Crystals with the Heusler structure and their density, Young's modulus, elastic constant C12 and lattice parameter a

The following table gives calculated values for the density, Young's modulus, elastic constant C12 and lattice parameter a of 7 crystals with the Heusler structure. All values come from LDA calculations performed in SIESTA.

```
crystal  density (g/cm³)  Young's modulus (GPa)  C12 (GPa)  a (Å)
Li2CdSi             4.36                  69.12         55  6.173
Li2AgGe             5.80                  74.38         61  6.062
LiAlAg2             7.02                 114.58         91  6.181
LiAlAu2            12.26                 121.10        114  6.143
LiAlCu2             5.70                 139.08        104  5.726
MgGaNi2             7.27                 140.35        144  5.781
AlRu2W             12.44                 169.37        284  6.042
```

Of all the entries, AlRu2W shows the highest density (12.44 g/cm³) and Li2CdSi the lowest (4.36 g/cm³). A higher elastic constant C12 is usually accompanied by a higher density in this table. Not every pair follows the trend. LiAlCu2, whose elastic constant C12 is higher than that of Li2AgGe (104 GPa versus 61 GPa), has a density of 5.70 g/cm³, which is lower than the 5.80 g/cm³ found for Li2AgGe.

With LDA, volumes typically come out slightly smaller than measured, which makes the densities slightly too high.